**Calculated transverse speed of sound, longitudinal speed of sound and volume per atom of crystals that contain tellurium**

These are my r2SCAN results from the unnamed code for 7 crystals that contain tellurium, listing the transverse speed of sound, longitudinal speed of sound and volume per atom of each.

<table>
<tr><th>crystal</th><th>transverse speed of sound (km/s)</th><th>longitudinal speed of sound (km/s)</th><th>volume per atom (Å³)</th></tr>
<tr><td>Cu2HgSiTeSeS2 (Cm)</td><td>2.04</td><td>4.053</td><td>22.2</td></tr>
<tr><td>Zn3CdTe2Se2 (Fmm2)</td><td>2.04</td><td>3.897</td><td>27.1</td></tr>
<tr><td>Sn4Te3S5 (R3m)</td><td>1.89</td><td>3.470</td><td>27.9</td></tr>
<tr><td>Sc2Ag2TeSe3 (Fmm2)</td><td>1.30</td><td>3.522</td><td>29.1</td></tr>
<tr><td>ThSbTe (P4/nmm)</td><td>2.02</td><td>3.703</td><td>30.3</td></tr>
<tr><td>MgGaInTe4 (I-4)</td><td>1.77</td><td>3.111</td><td>34.1</td></tr>
<tr><td>Ca2AlAgTe4 (I-42m)</td><td>1.01</td><td>3.100</td><td>37.3</td></tr>
</table>

Crystals with a larger volume per atom mostly have a lower longitudinal speed of sound, though not in every case. I'd point to ThSbTe and Sn4Te3S5 as one exception. The volume per atom is 30.3 Å³ for ThSbTe and 27.9 Å³ for Sn4Te3S5, while the longitudinal speed of sound is 3.703 km/s for ThSbTe and 3.470 km/s for Sn4Te3S5, so the longitudinal speed of sound of ThSbTe is higher despite its larger volume per atom. Averaged over the 3 crystals that contain selenium, the volume per atom is 26.1 Å³. For the rest it is 32.4 Å³.

Calculations of this kind don't tell you whether all of these crystals can actually be made, and some of them exist only on paper.